# Crystals of three elements: bulk modulus, Poisson's ratio and transverse speed of sound

I calculated the bulk modulus, Poisson's ratio and transverse speed of sound of 11 crystals of three elements with EAM, using LAMMPS 22 Jul 2025, and collected the results in the table below.

| crystal | bulk modulus (GPa) | Poisson's ratio | transverse speed of sound (km/s) |
|---|---|---|---|
| Co10AgPd3 (Pm) | 173 | 0.3495 | 2.5 |
| TaPt2W5 (P-4m2) | 271 | 0.3114 | 2.5 |
| Ta4Co7Cu (C2/m) | 187 | 0.3347 | 2.3 |
| Fe5CoNi4 (C2/m) | 139 | 0.3403 | 2.4 |
| TiTaW6 (Pmmm) | 260 | 0.2881 | 2.7 |
| FeNi6Pd (P4/mmm) | 159 | 0.3168 | 2.7 |
| FeCoNi (Amm2) | 154 | 0.3439 | 2.5 |
| AlCuAg2 (C2/c) | 122 | 0.3562 | 2.2 |
| Fe6Co5Ni (Pmmm) | 177 | 0.3396 | 2.8 |
| CoNiPd (P-6m2) | 154 | 0.3592 | 2.2 |
| Co5AgPd (P2_1/m) | 168 | 0.3506 | 2.4 |

- The bulk modulus and the Poisson's ratio tend to run against each other: where the bulk modulus is higher, the Poisson's ratio is mostly lower.
- Against this tendency, the Poisson's ratio of Co5AgPd (0.3506) is higher than that of Fe5CoNi4 (0.3403), although Co5AgPd has a higher bulk modulus (168 GPa against 139 GPa).
- I find the highest bulk modulus for TaPt2W5 (271 GPa) and the lowest bulk modulus for AlCuAg2 (122 GPa).
- The mean bulk modulus comes to 239 GPa over the 3 crystals that contain tantalum, and to 156 GPa over all others.